## Table of Young's modulus and longitudinal speed of sound for crystals of space group Pm that contain oxygen

The table below gives the Young's modulus and longitudinal speed of sound of 11 crystals of space group Pm that contain oxygen, calculated with PBEsol in VASP. The column of mean atomic mass follows directly from each formula rather than from the calculations.

```
crystal       mean atomic mass (u)  Young's modulus (GPa)  longitudinal speed of sound (km/s)
Mg2ZnCdSO3                    38.3                     76                                5.63
Ba2SeSO6                      48.2                     70                                4.28
K2Y2SO3                       42.0                     90                                5.41
Mg2ZnCdTeSO2                  52.3                     32                                3.46
Mg2ZnCdS2O2                   40.3                     65                                5.32
K2IClO6                       33.7                     26                                3.27
Y2Ti4AgAuO12                  43.3                     72                                4.28
ZrHfGeSnO8                    49.1                    262                                7.06
Mg3CdO4                       31.2                    101                                6.43
ZrSiGeSnO8                    36.6                    287                                8.03
K2Y2S3O                       46.0                     68                                4.93
```

The highest Young's modulus in the table belongs to ZrSiGeSnO8, at 287 GPa, and the lowest to K2IClO6, at 26 GPa. The longitudinal speeds of sound and Young's moduli broadly rise together: crystals with a higher longitudinal speed of sound mostly show a higher Young's modulus. Mg2ZnCdS2O2 is an exception: its longitudinal speed of sound is higher than that of Y2Ti4AgAuO12 (5.32 km/s against 4.28 km/s), yet its Young's modulus is lower (65 GPa against 72 GPa).